**Crystals of four elements: density and volume per atom**

The density and volume per atom of 11 crystals of four elements are shown below. They were computed with VASP 6.6.1 at the r2SCAN level.

```
crystal	structure	density (g/cm³)	volume per atom (Å³)
Si2SnPbO8	Pm	6.848	10.31
Ta3Nb3V2N8	P3m1	10.412	10.32
HfVCN	I-4m2	10.002	10.60
TiNbW2Si4	Pmm2	8.635	14.92
Pd2Pt6Si7Ge	Pm	11.287	15.20
Zn3CdHg2Se6	Cm	6.320	25.92
Cd2Hg3Se2S3	R3m	6.587	27.24
Al2In2Sb3P	R3m	4.734	29.81
SnPbTeS	P4/mmm	6.754	29.84
ZnSnTeSe	Pm	5.322	30.47
GaIn4Sb3As2	Cm	5.563	31.16
```

Of the crystals in the table, Pd2Pt6Si7Ge has the highest density, at 11.287 g/cm³. Al2In2Sb3P has the lowest, at 4.734 g/cm³. The table shows a tendency. The higher the density, the smaller the volume per atom, in most cases. Pd2Pt6Si7Ge and Si2SnPbO8 are an exception. Pd2Pt6Si7Ge has the higher density (11.287 g/cm³ against 6.848 g/cm³). Yet its volume per atom is larger, at 15.20 Å³ against 10.31 Å³. The crystal Pd2Pt6Si7Ge has a larger volume per atom than Si2SnPbO8, yet it is denser. The reason is the mass of its atoms. Their mean mass is 103.3 u, against 42.5 u for Si2SnPbO8. Density is mean atomic mass divided by volume per atom, so the heavier atoms outweigh the larger volume. A similar density does not mean a similar volume per atom. Si2SnPbO8 and SnPbTeS have a density of 6.848 g/cm³ and 6.754 g/cm³, but a volume per atom of 10.31 Å³ and 29.84 Å³.